### Crystals of space group Fm-3m, calculated formation energy, volume per atom and density

We ran PET-MAD-S 1.6 calculations in UPET for 9 crystals of space group Fm-3m and report their formation energy, volume per atom and density in the following table.

```
crystal    formation energy (eV/atom)  volume per atom (Å³)  density (g/cm³)
Rb2GaAuF6                       -2.50                 16.51            5.547
Rb2HgBiF6                       -2.38                 21.68            5.320
Cs2RbAgF6                       -2.31                 20.93            4.548
RbK2ScCl6                       -2.29                 33.47            2.090
Na6CdCl8                        -1.97                 23.39            2.527
K2AgWBr6                        -0.98                 31.05            4.542
K6I3N                           -0.93                 43.29            2.414
Na6I3N                          -0.88                 30.35            2.914
AuPd3                            0.01                 15.72           13.636
```

In most cases, the crystal with the higher density has the smaller volume per atom. Compare K2AgWBr6 and Na6CdCl8: K2AgWBr6 has a higher density, 4.542 g/cm³ against 2.527 g/cm³, and still its volume per atom of 31.05 Å³ is larger than the 23.39 Å³ of Na6CdCl8.

K2AgWBr6 is denser than Na6CdCl8 even though it has the larger volume per atom. The reason is that its atoms are heavier on average, 84.9 u against 35.6 u, and density is the mean atomic mass divided by the volume per atom. The density ranges from 2.090 g/cm³ for RbK2ScCl6 to 13.636 g/cm³ for AuPd3.